Crystals that contain cadmium and their band gaps

We calculated the band gaps of 10 crystals that contain cadmium. The method was PBE+D3(BJ). The calculations ran in GPAW 26.7.0. The crystal structures were relaxed beforehand with PBEsol. The mean atomic mass comes from the formula alone. No calculation was needed for it.

```
crystal     structure  mean atomic mass (u)  band gap (eV)
CdO         rock salt                    64           0.00
LiCd        CsCl type                    60           0.00
Cd3As2       P4_2/nmc                    97           0.00
Ca2CdSb          Amm2                    79           0.00
ZnCd7Te8         P3m1                   117           0.76
ZnCdTeSe          R3m                    96           0.76
CdTe         wurtzite                   120           0.79
Zn2CdSe2S        P3m1                    72           1.23
MgZn2CdSe4       Amm2                    73           1.31
Na2CdSnS4       I-42m                    51           1.96
```

The mean band gap is 1.10 eV for the 3 crystals that contain selenium. It is 0.50 eV for the others. For these crystals, knowing the mean atomic mass does not help to guess the band gap.